### Calculated maximum gap near the Fermi level and maximum atomic spin moment of point defects in crystals that contain oxygen

Calculated values of maximum gap near the Fermi level and maximum atomic spin moment are tabulated for 9 point defects in crystals that contain oxygen. The method is TPSS and the program VASP. The geometries used here come from relaxations with PBEsol.

| crystal | crystal structure | defect | max. gap near the Fermi level (eV) | max. spin moment of an atom (μB) |
|---|---|---|---|---|
| SiGeSn2O8 | Cmm2 | Sn vacancy (site 1 of 2), cell of 23 atoms | 1.5 | 0.48 |
| MgTiB2O6 | R-3 | Ti-on-Mg antisite, cell of 40 atoms | 2.7 | 0.79 |
| Al2O3 | R-3c | Al vacancy, cell of 39 atoms | 5.8 | 0.38 |
| SrTiO3 | cubic perovskite | 25% V | 1.4 | 0.70 |
| MgTiO3 | C2/m | P-doped, cell of 30 atoms | 1.6 | 0.38 |
| TiMnO3 | R3c | Fe-doped, cell of 40 atoms | 0.5 | 4.18 |
| Li2NbBiO6 | R3 | Li-on-Nb antisite, cell of 40 atoms | 1.1 | 0.57 |
| MgZn2O3 | P3m1 | Cu-doped, cell of 36 atoms | 0.6 | 0.59 |
| KBe2BO3F2 | R32 | H-doped, cell of 36 atoms | 5.0 | 0.21 |

The maximum gap near the Fermi level tends to fall as the maximum atomic spin moment rises. Compare the Ti-on-Mg antisite in MgTiB2O6 with the Li-on-Nb antisite in Li2NbBiO6: the maximum atomic spin moment is 0.79 μB and 0.57 μB respectively, so the Ti-on-Mg antisite in MgTiB2O6 has the larger maximum atomic spin moment, yet its maximum gap near the Fermi level is larger (2.7 eV against 1.1 eV). Of all the entries, the Al vacancy in Al2O3 has the largest maximum gap near the Fermi level, at 5.8 eV. The smallest is that of Fe-doped TiMnO3, at 0.5 eV.